Results for crystals of space group I4/mmm: formation energy and volume per atom

The formation energy and volume per atom given here for 14 crystals of space group I4/mmm were obtained by calculation, with r2SCAN as the method and the unnamed code as the code. Unlike the other columns, the mean atomic mass comes from the formula of each crystal rather than from the calculations. The calculations say nothing about whether each of these crystals can be made, and a number of them exist only on paper.

```
crystal     mean atomic mass (u)  formation energy (eV/atom)  volume per atom (Å³)
Ba2HfSe2S2                    96                      -2.214                28.912
K4Na2MnCl8                    36                      -2.050                29.481
In2CoF4                       52                      -1.890                16.529
ZnPb2Cl6                      77                      -1.259                24.113
BaCu2S2                       66                      -1.127                19.112
YAu2                         161                      -0.932                20.867
YNi2Ge2                       70                      -0.724                15.900
SrGa4                         73                      -0.480                20.938
Al4Co2AgRu                    54                      -0.438                12.837
CuPdSn                        96                      -0.240                16.617
Nb8Au                        104                      -0.072                17.932
InNi3                         73                      -0.021                12.598
Cu2AgAu                      108                       0.010                14.448
Nb2Si2C3                      40                       0.410                11.357
```

Among all entries, K4Na2MnCl8 shows the largest volume per atom and Nb2Si2C3 the smallest volume per atom, with values of 29.481 Å³ and 11.357 Å³ respectively. For most pairs of crystals in the table, the one whose volume per atom is larger has the lower formation energy. A counterexample appears with SrGa4 and In2CoF4: with 20.938 Å³ against 16.529 Å³, SrGa4 has the larger volume per atom, and still its formation energy is higher, at -0.480 eV/atom compared with -1.890 eV/atom.